The table below lists density of states near the Fermi level, volume per atom and formation energy for 6 crystals of space group Fm-3m that contain platinum, calculated with r2SCAN in the unnamed code.

<table>
<tr><th>crystal</th><th>DOS within 0.2 eV of the Fermi level (states/eV per atom)</th><th>volume per atom (Å³)</th><th>formation energy (eV/atom)</th></tr>
<tr><td>LiPt7</td><td>1.059</td><td>14.81</td><td>-0.278</td></tr>
<tr><td>CuPt7</td><td>1.159</td><td>14.87</td><td>-0.088</td></tr>
<tr><td>Pt7Sn</td><td>1.065</td><td>15.80</td><td>-0.187</td></tr>
<tr><td>Pt7Sb</td><td>1.029</td><td>15.91</td><td>-0.098</td></tr>
<tr><td>Au7Pt</td><td>0.265</td><td>17.20</td><td>0.002</td></tr>
<tr><td>La2TiPtS6</td><td>0.279</td><td>21.24</td><td>-1.459</td></tr>
</table>

The density of states near the Fermi level is highest for CuPt7, with 1.159 states/eV per atom, and lowest for Au7Pt, with 0.265 states/eV per atom. Broadly, a higher density of states near the Fermi level comes with a smaller volume per atom in this table, although the pattern is not strict. CuPt7 and LiPt7 go against this tendency. CuPt7 has the higher density of states near the Fermi level (1.159 states/eV per atom against 1.059 states/eV per atom), yet its volume per atom is larger (14.87 Å³ against 14.81 Å³).